The 11 crystals of space group C2 in the table come with their band gaps. These are SCAN results from VASP. The geometries come from an earlier relaxation with PBEsol. Note on the mass column: these values come from the formulas, not from the calculations.

| crystal | mean atomic mass (u) | band gap (eV) |
|---|---|---|
| TiSi2O6 | 22.2 | 4.763 |
| Li2TaNbO6 | 38.4 | 4.162 |
| ZrHfTi2O8 | 41.1 | 2.925 |
| HfTiO4 | 48.4 | 2.889 |
| V2ZnCdO7 | 35.6 | 2.655 |
| Sc2Al2GaInN6 | 34.4 | 2.257 |
| SiSnS4 | 45.8 | 1.968 |
| AlIn4As3P2 | 77.3 | 0.838 |
| La2AuPt3Si2Sn2 | 135.4 | 0.000 |
| Li3AgPt2H4 | 52.3 | 0.000 |
| ZrHf3Sn2O2 | 112.0 | 0.000 |

In this table, the band gap tends to drop as the mean atomic mass rises. ZrHfTi2O8 and Sc2Al2GaInN6 go against this tendency. ZrHfTi2O8 has the higher mean atomic mass (41.1 u against 34.4 u), but its band gap is larger (2.925 eV against 2.257 eV). 3 crystals in the table contain titanium. Their mean band gap is 3.526 eV, compared with 1.485 eV for the remaining ones.